This table gives the band gaps of 9 crystals of space group P3m1 that contain selenium. The values are results of calculations with r2SCAN in GPAW. The crystal structures had been relaxed beforehand with PBEsol. The mean atomic mass in the table was not computed. It is fixed by the chemical formula.

```
crystal,band gap (eV),mean atomic mass (u)
Zn3BeSe4,2.389,65.1
Zn3SeS2,2.178,56.5
ZnPbTeSe,0.716,119.8
Zn3BeSeS3,3.083,47.5
Zn3CdSeS3,1.308,60.5
Cd2SeS,1.233,84.0
HgPbTeSe,0.341,153.6
CdPbTeSe,0.831,131.5
Zn2HgTe2Se,0.256,110.9
```

At the top of the range lies Zn3BeSeS3, with a band gap of 3.083 eV. At the bottom lies Zn2HgTe2Se, with 0.256 eV. Crystals with a larger band gap tend to have a lower mean atomic mass. The rule is not strict. Not every pair follows this. CdPbTeSe has a band gap of 0.831 eV, and Zn2HgTe2Se one of 0.256 eV. The mean atomic mass of CdPbTeSe is higher, however, at 131.5 u compared with 110.9 u.